Films that contain barium and their calculated minimum direct gap and ionisation energy

The table lists the minimum direct gap and ionisation energy of 10 films that contain barium, as calculated with HSE06 in the unnamed code.

| crystal | crystal structure | film | minimum direct gap (eV) | ionisation energy (eV) |
|---|---|---|---|---|
| BaMg2As2(11-20) | P-3m1 | 8.9 Å | 1.902 | 4.409 |
| BaAgSeF(100) | P4/nmm | 8.6 Å | 2.045 | 4.224 |
| BaTiS4(001) | C2/c | 13.9 Å | 2.421 | 5.798 |
| Ba2Cu2O3(100) | C2/m | 12.9 Å | 3.469 | 4.393 |
| Ba3MoO6(010) | C2/m | 6.0 Å | 3.568 | 5.071 |
| Ba2Sn3O8(110) | C2/m | 11.4 Å | 3.689 | 5.892 |
| Ba3Lu2O6(101) | I4/mmm | 4.2 Å | 3.726 | 4.828 |
| Ba2ZrO4(100) | I4/mmm | 10.4 Å | 3.848 | 4.529 |
| BaNiF6(11-20) | R-3m | 11.0 Å | 3.866 | 10.454 |
| BaMgF4(010) | Cmc2_1 | 14.6 Å | 8.575 | 9.417 |

Among the crystals listed, BaNiF6(11-20) has the highest ionisation energy, at 10.454 eV, and BaAgSeF(100) the lowest, at 4.224 eV. Crystals with a larger minimum direct gap tend to have a higher ionisation energy as well. Against this trend, the ionisation energy of Ba2ZrO4(100) (4.529 eV) is lower than that of BaTiS4(001) (5.798 eV), even though the minimum direct gap of Ba2ZrO4(100) (3.848 eV) is larger than that of BaTiS4(001) (2.421 eV). A mean ionisation energy of 8.032 eV is found for the 3 crystals that contain fluorine, compared with 4.989 eV for the remainder. Although Ba2ZrO4(100) and BaNiF6(11-20) have almost equal minimum direct gaps, 3.848 eV and 3.866 eV, their ionisation energies are clearly different, at 4.529 eV and 10.454 eV.